Results for films with (010) faces that contain sulfur: ionisation energy and minimum direct gap

Calculations with HSE06@PBE in GPAW have given us the ionisation energy and minimum direct gap of 9 films with (010) faces that contain sulfur, which are set out in the table below. The geometries entering these calculations come from an earlier relaxation with PBE.

```
crystal	crystal structure	film	ionisation energy (eV)	minimum direct gap (eV)
GaInS3(010)	Cm	5.8 Å	7.0	3.0
Zn3TeSeS(010)	Cm	8.2 Å	6.3	2.9
HfPbS3(010)	Pnma	3.8 Å	7.0	3.5
Zn2SeS(010)	Pmc2_1	13.7 Å	6.4	2.6
Ag2S(010)	Cmcm	14.8 Å	6.3	2.2
Zn3HgS4(010)	Cm	7.9 Å	6.8	2.9
SrLiSbS3(010)	P2_1/c	12.4 Å	5.6	2.0
Pb3TeSeS(010)	Imm2	9.5 Å	4.8	1.3
BaS2(010)	C2/c	7.2 Å	4.2	2.2
```

The largest minimum direct gap in the table belongs to HfPbS3(010) (3.5 eV), and the smallest to Pb3TeSeS(010) (1.3 eV). Looking across the table, the ionisation energy and the minimum direct gap mostly move together, so that a higher ionisation energy usually comes with a larger minimum direct gap. The comparison between Zn2SeS(010) and Zn3TeSeS(010) runs the other way. Although the ionisation energy of Zn2SeS(010) is higher, at 6.4 eV against 6.3 eV, its minimum direct gap is smaller, at 2.6 eV against 2.9 eV.